Below, 7 films that contain molybdenum are compared by their work function and maximum atomic spin moment. Every entry is a calculated result, obtained with PBE in Quantum ESPRESSO 7.5.

```json
[
  {"crystal": "CrMoSiGe(001)", "crystal structure": "P2_1", "film": "9.7 Å", "work function (eV)": 4.21, "max. spin moment of an atom (μB)": 1.90},
  {"crystal": "MoSO(110)", "crystal structure": "half-Heusler", "film": "7.8 Å", "work function (eV)": 5.00, "max. spin moment of an atom (μB)": 0.50},
  {"crystal": "FePt2Mo(100)", "crystal structure": "–", "film": "9 Å, Fe at the surface", "work function (eV)": 4.79, "max. spin moment of an atom (μB)": 3.01},
  {"crystal": "NiPt2Mo(100)", "crystal structure": "–", "film": "9 Å, Ni at the surface", "work function (eV)": 4.84, "max. spin moment of an atom (μB)": 0.15},
  {"crystal": "MnMo(100)", "crystal structure": "Cmmm", "film": "6.2 Å", "work function (eV)": 3.86, "max. spin moment of an atom (μB)": 3.61},
  {"crystal": "Cs2MoCl6(111)", "crystal structure": "Fm-3m", "film": "12.2 Å", "work function (eV)": 5.02, "max. spin moment of an atom (μB)": 1.34},
  {"crystal": "FeMo2As3(001)", "crystal structure": "–", "film": "10 Å, Fe at the surface", "work function (eV)": 3.97, "max. spin moment of an atom (μB)": 2.31}
]
```

The maximum atomic spin moment ranges from 0.15 μB for NiPt2Mo(100) to 3.61 μB for MnMo(100). Where the maximum atomic spin moment is larger, the work function is mostly smaller. The tendency does not hold for Cs2MoCl6(111) and NiPt2Mo(100): Cs2MoCl6(111) has the larger maximum atomic spin moment, 1.34 μB against 0.15 μB, but a larger work function, 5.02 eV against 4.84 eV.